To get a feel for how such data can be read, we start from a table of 7 crystals of space group F-43m. Their net spin moments per atom were calculated with PBEsol in FLEUR MaX-R8.1. The geometry of each crystal was taken from a previous relaxation, which used PBE as its method. The mean atomic mass is listed only for comparison, since it can be found from the formula without any calculation.

```
crystal   net moment per atom (μB)  mean atomic mass (u)
Li4NiF7                       0.08                    18
AlCu2Mo                       0.30                    63
MnCoNiSi                      1.15                    50
MnCoNiGe                      1.20                    61
MnCoNiSn                      1.24                    73
MnCoNiPb                      1.29                    95
FeCoPt2                       1.36                   126
```

Reading down the column, we find that the net spin moment per atom is largest for FeCoPt2, at 1.36 μB, and smallest for Li4NiF7, at 0.08 μB. There is a clear trend between the net spin moment per atom and the mean atomic mass. On the whole, the crystals with a larger net spin moment per atom also show a higher mean atomic mass. Not every pair follows the trend, however. MnCoNiSi has a larger net spin moment per atom than AlCu2Mo, with 1.15 μB compared with 0.30 μB, but its mean atomic mass of 50 u is lower than the 63 u of AlCu2Mo. Among the crystals listed, 4 contain manganese. Their net spin moment per atom averages 1.22 μB, compared with 0.58 μB for the others. It is worth remembering that such calculations say nothing about whether each of these crystals can be produced, and a few of them exist only on paper.